### Results for crystals that contain potassium: density and minimum optical phonon frequency

The table below lists the density and minimum optical phonon frequency of 11 crystals that contain potassium, calculated with PET-MAD-S 1.6+D3(BJ) in UPET.

```
crystal,density (g/cm³),min. optical phonon at Γ (cm⁻¹)
KTaO3 (R-3),5.953,86
KAgTe (P4/nmm),5.184,34
KAl2TlF8 (Cmmm),4.729,-28
KNbO3 (cubic perovskite),4.708,-198
KLiSb2F12 (R-3m),2.997,-64
K4CdAs2 (R-3m),2.660,36
K2Te (antifluorite),2.593,113
K4ZnAs2 (R-3m),2.502,41
K2Se (antifluorite),2.384,124
K4BeAs2 (R-3m),2.266,41
K3PS4 (I-42m),1.748,-38
```

The density ranged from 1.748 g/cm³ for K3PS4 to 5.953 g/cm³ for KTaO3. No clear trend linked the density to the minimum optical phonon frequency in this set of crystals. The 3 crystals that contain arsenic had a mean density of 2.476 g/cm³, the others one of 3.787 g/cm³. Although their densities were close, 4.729 g/cm³ for KAl2TlF8 and 4.708 g/cm³ for KNbO3, the minimum optical phonon frequency differed clearly: -28 cm⁻¹ against -198 cm⁻¹.

A negative entry in the phonon table marked an imaginary frequency, and such an entry showed that the structure was not stable in this form.